Calculated longitudinal speed of sound, elastic constant C12, elastic constant C33 and transverse speed of sound for crystals of four elements

This entry recorded the longitudinal speed of sound, elastic constant C12, elastic constant C33 and transverse speed of sound of 10 crystals of four elements. All values were calculated at the SevenNet-l3i5 level with SevenNet.

| crystal | longitudinal speed of sound (km/s) | C12 (GPa) | C33 (GPa) | transverse speed of sound (km/s) |
|---|---|---|---|---|
| LaTaSe2O2 (R-3m) | 4.61 | 94 | 212.12 | 2.1 |
| Zn2In2CdO6 (R3m) | 5.34 | 122 | 187.40 | 2.4 |
| Mg4Hg2TeSe5 (P3m1) | 3.53 | 35 | 64.24 | 1.7 |
| TiNbPb2O6 (R3m) | 4.84 | 83 | 175.87 | 2.6 |
| Ba2NbRuO6 (P4/mmm) | 6.17 | 109 | 245.49 | 3.3 |
| HfTiCrN3 (P3m1) | 5.65 | 172 | 226.13 | 2.7 |
| Zr10AlIn6Sn (P-31m) | 4.28 | 76 | 156.86 | 1.9 |
| Ba3CdP2O (P4/mmm) | 3.32 | 18 | 95.67 | 1.7 |
| Cd5Te2SeS2 (R3m) | 3.38 | 33 | 68.26 | 1.6 |
| HfTi2CN2 (I4mm) | 7.47 | 179 | 432.74 | 4.3 |

Of the crystals listed, HfTi2CN2 had the highest elastic constant C33, 432.74 GPa, and Mg4Hg2TeSe5 had the lowest elastic constant C33, 64.24 GPa. The crystals with the higher elastic constant C33 generally also had the higher transverse speed of sound.

Not every crystal followed this tendency. LaTaSe2O2, with an elastic constant C33 of 212.12 GPa, had a higher elastic constant C33 than TiNbPb2O6 (175.87 GPa), yet its transverse speed of sound of 2.1 km/s was lower than the 2.6 km/s of TiNbPb2O6. Divided into the 3 crystals that contain titanium and the remaining ones, the table gave mean values of elastic constant C33 of 278.25 GPa and 147.15 GPa.